Values of net spin moment per atom and volume per atom in crystals of space group R-3m

For 15 crystals of space group R-3m, the table reports the net spin moment per atom and volume per atom as calculated with PBE+U in VASP 6.6.1.

| crystal | net moment per atom (μB) | volume per atom (Å³) |
|---|---|---|
| Cs2Co3CuF12 | 0.67 | 15.8 |
| EuInCu5 | 1.01 | 16.7 |
| Co2Re6PbO18 | 0.08 | 13.7 |
| Na3MnNi3O8 | 0.40 | 11.0 |
| K4CdNi3F12 | 0.30 | 15.6 |
| GdTl2Pd9 | 0.58 | 18.6 |
| Li2Mn3SeO8 | 0.91 | 11.2 |
| Li3TiFe3O8 | 0.33 | 10.1 |
| Y4V3SnO14 | 0.14 | 12.1 |
| Gd2Tl15Ge2 | 0.00 | 32.8 |
| SrNb2V2O11 | 0.00 | 15.7 |
| Eu2Ni15Mo2 | 0.53 | 13.4 |
| Cs4Ni3PbF12 | 0.30 | 18.6 |
| Gd2Ti6Fe8Ge3 | 0.52 | 15.2 |
| Cs4ZnNi3F12 | 0.30 | 16.5 |

Gd2Tl15Ge2 shows the largest volume per atom in the table, at 32.8 Å³, while Li3TiFe3O8 shows the smallest volume per atom, at 10.1 Å³. In these crystals, the volume per atom does not follow the net spin moment per atom in any clear way. The mean volume per atom is 22.2 Å³ for the 3 crystals that contain gadolinium and 14.2 Å³ for all other entries.